### Computed values for crystals of three elements: elastic constant C12, elastic constant C13, longitudinal speed of sound and elastic constant C33

This table lists the elastic constant C12, elastic constant C13, longitudinal speed of sound and elastic constant C33 of 13 crystals of three elements. All values were calculated with PET-MAD-S 1.6 in UPET 0.3.1.

```
crystal	structure	C12 (GPa)	C13 (GPa)	longitudinal speed of sound (km/s)	C33 (GPa)
Mo2SbP	P-6m2	74	134	6.0	381.6
Sc2GaN3	P4/mmm	60	124	8.9	367.4
Ga3In2N5	R3m	104	85	6.4	351.1
Ta2W2Mo	I4mm	137	138	4.2	279.6
In2CS	R-3m	57	57	5.2	208.8
YIn5N6	P31m	106	94	5.5	179.2
AlInAs2	P3m1	46	31	4.7	131.2
GaCuS2	I-42d	65	66	5.3	104.8
LiLaGa3	I-4m2	44	40	4.4	90.5
BaHfZn2	P4/mmm	49	40	3.4	89.6
Cd5Te4Se	I-4	30	34	3.2	48.5
K2Na3I5	I4/mmm	13	6	2.8	36.5
Ge4TeSe3	R3m	20	24	3.0	20.3
```

Now compare elastic constant C33 and longitudinal speed of sound. Crystals with a higher elastic constant C33 mostly have a higher longitudinal speed of sound as well. This is a tendency, not a strict rule. The trend does not hold for every pair. Compare Ta2W2Mo with GaCuS2. The elastic constant C33 of Ta2W2Mo is 279.6 GPa, that of GaCuS2 is 104.8 GPa. But the longitudinal speed of sound of Ta2W2Mo is lower, at 4.2 km/s against 5.3 km/s. Look at the 3 crystals that contain nitrogen. On average their longitudinal speed of sound is 6.9 km/s. For all the others it is 4.2 km/s.